Using TPSS in VASP 6.6.1, we calculated the density of states near the Fermi level and mean nearest-neighbour distance of 7 crystals that contain gold, and the results are listed below. Mean atomic mass needs no calculation of the crystal. It is fixed by the formula.

```
crystal              mean atomic mass (u)  DOS within 0.2 eV of the Fermi level (states/eV per atom)  mean nearest-neighbour distance (Å)
Au2Bi (cubic Laves)                   201                                                       0.23                               2.9949
AuPd (CsCl type)                      152                                                       0.76                               2.7606
AuPt (CsCl type)                      196                                                       0.78                               2.7725
GaAuTeSe (P4mm)                       118                                                       0.37                               2.7077
NiAu (CsCl type)                      128                                                       1.28                               2.6235
AuSn2 (I4/mmm)                        145                                                       0.35                               3.0054
InAu3 (Fm-3m)                         176                                                       0.28                               2.8827
```

Crystals with a higher density of states near the Fermi level tend to have a smaller mean nearest-neighbour distance, though there are exceptions. Exceptions exist. Take AuPt: its density of states near the Fermi level, 0.78 states/eV per atom, is higher than that of GaAuTeSe, 0.37 states/eV per atom. Yet its mean nearest-neighbour distance, 2.7725 Å, is larger than that of GaAuTeSe, 2.7077 Å. Of all entries, NiAu has the highest density of states near the Fermi level at 1.28 states/eV per atom, and Au2Bi has the lowest density of states near the Fermi level at 0.23 states/eV per atom.